Elastic constant C13, maximum zone-centre phonon frequency without LO shift and elastic constant C44 of crystals that contain palladium

The table lists elastic constant C13, maximum zone-centre phonon frequency without LO shift and elastic constant C44 for 12 crystals that contain palladium, calculated with EAM in LAMMPS.

| crystal | structure | C13 (GPa) | max. phonon at Γ, no LO shift (cm⁻¹) | C44 (GPa) |
|---|---|---|---|---|
| Fe5Pd | P-3m1 | 68 | 252 | 37.4 |
| FePd | NiAs type | 102 | 240 | 36.2 |
| Co2Cu4PdPt | P4mm | 121 | 271 | 76.9 |
| Ag2Pd7 | P-31m | 127 | 184 | 36.6 |
| AlFeCo3Pd3 | P-4m2 | 139 | 301 | 77.2 |
| Fe6CoPd5 | P4/mmm | 155 | 251 | 85.7 |
| FeNi4Pd2Pt | P4mm | 158 | 283 | 93.7 |
| FeCoNiPd | P4mm | 159 | 276 | 104.2 |
| Ni9PdPt2 | P4/mmm | 171 | 286 | 100.6 |
| Co3PdPt3 | R3 | 181 | 236 | 57.6 |
| Co2PdPt | P4/mmm | 186 | 253 | 97.7 |
| Pd2Pt7 | P-31m | 227 | 185 | 57.3 |

Where the maximum zone-centre phonon frequency without LO shift is higher, the elastic constant C44 is mostly higher as well. Against this tendency, AlFeCo3Pd3 has a higher maximum zone-centre phonon frequency without LO shift than FeCoNiPd (301 cm⁻¹ against 276 cm⁻¹) and still a lower elastic constant C44 (77.2 GPa against 104.2 GPa). The mean maximum zone-centre phonon frequency without LO shift is 282 cm⁻¹ for the 3 crystals that contain nickel and 241 cm⁻¹ for the remainder.